For 9 films that contain sulfur, the ionisation energy and minimum direct gap were calculated with HSE06@PBE using GPAW, and the results are given below. All structures used here had been relaxed beforehand with r2SCAN.

```
crystal,crystal structure,film,ionisation energy (eV),minimum direct gap (eV)
SrSO3(010),P2_1/m,10.5 Å,6.709,5.55
MgZnSeS(11-20),R3m,8.1 Å,6.770,3.53
Ag2S(010),Cmcm,3.5 Å,6.741,3.40
Zn3SeS2(11-20),P3m1,7.7 Å,6.690,3.35
Zn2CdS3(100),Cmc2_1,11.9 Å,7.014,3.27
NaYS2(11-20),R-3m,6.0 Å,5.186,2.88
SrSnS2(010),P2_1/c,5.8 Å,4.227,2.41
MgHg2S3(11-20),P3m1,8.2 Å,6.508,2.22
Pb4TeSeS2(100),C2/m,14.1 Å,5.684,1.80
```

SrSO3(010) had the largest minimum direct gap in the table (5.55 eV), and Pb4TeSeS2(100) had the smallest minimum direct gap (1.80 eV). A higher ionisation energy generally went together with a larger minimum direct gap. Zn2CdS3(100) and SrSO3(010) did not follow this tendency. Zn2CdS3(100) had the higher ionisation energy of the two (7.014 eV against 6.709 eV), but its minimum direct gap of 3.27 eV was smaller than the 5.55 eV of SrSO3(010). Another exception was found for MgHg2S3(11-20) and NaYS2(11-20). The ionisation energy of MgHg2S3(11-20), 6.508 eV, was higher than that of NaYS2(11-20), 5.186 eV, but the minimum direct gap of MgHg2S3(11-20), 2.22 eV, was smaller than that of NaYS2(11-20), 2.88 eV. A similar ionisation energy did not mean a similar minimum direct gap: SrSO3(010) and MgZnSeS(11-20) had 6.709 eV and 6.770 eV, yet 5.55 eV and 3.53 eV.